# Point defects in crystals that contain sulfur: defect formation energy and maximum gap near the Fermi level

The table lists defect formation energy and maximum gap near the Fermi level for 18 point defects in crystals that contain sulfur. All values were calculated with PBEsol in VASP.

| crystal | crystal structure | defect | defect formation energy (eV) | max. gap near the Fermi level (eV) |
|---|---|---|---|---|
| LiGaS2 | Pmn2_1 | S vacancy (next to 1 Ga and 3 Li), cell of 31 atoms | 1.682 | 2.0 |
| NaYbS2 | R-3m | Xe interstitial, cell of 29 atoms | 5.380 | 1.9 |
| LaAgSO | P4/nmm | O vacancy, cell of 31 atoms | 6.066 | 0.9 |
| NaYS2 | R-3m | S interstitial, cell of 29 atoms | 1.490 | 2.1 |
| Cd3SeS2 | P3m1 | Cd-on-Se antisite, cell of 24 atoms | 3.507 | 1.3 |
| MoSeS | – | Se-on-S antisite, sheet, cell of 36 atoms | 0.352 | 1.7 |
| BaNa4S2Br2 | P4/mmm | H interstitial, cell of 37 atoms | 1.511 | 2.0 |
| Zn2SeS | P-4m2 | Se-on-S antisite, cell of 32 atoms | 0.288 | 1.5 |
| AlInS3 | P6_3/mmc | Li interstitial, cell of 31 atoms | -0.405 | 1.1 |
| Na6LiAgS4 | C2/m | Na vacancy (4-fold site), cell of 23 atoms | 3.172 | 2.3 |
| Zn2Cd3TeS4 | I-4m2 | Zn vacancy, cell of 29 atoms | 3.327 | 1.1 |
| YTlS2 | R-3m | Cu interstitial, cell of 29 atoms | 1.658 | 1.3 |
| CsLaS2 | R-3m | La vacancy, +2% biaxial strain in the (0001) plane, cell of 27 atoms | 9.986 | 2.5 |
| Rb4MoS4 | P-43m | F interstitial, cell of 37 atoms | -4.482 | 1.8 |
| Zn2BeCdS4 | P3m1 | Cd vacancy, cell of 31 atoms | 2.843 | 2.0 |
| Ge3TeSeS | Cm | Se vacancy, cell of 23 atoms | 2.393 | 0.2 |
| Mg6Te2SeS3 | Pmm2 | S-on-Te antisite (site 2 of 2), cell of 24 atoms | -1.169 | 1.6 |
| B2CS | R3m | S-on-C antisite, cell of 28 atoms | 1.371 | 0.9 |

At 9.986 eV, the defect formation energy of the La vacancy in CsLaS2 is the highest in the table. The lowest is that of the F interstitial in Rb4MoS4, at -4.482 eV. Knowing the maximum gap near the Fermi level of a crystal here says little about its defect formation energy.

All defects are taken as neutral, with energies referred to exchange of atoms with the pure elements.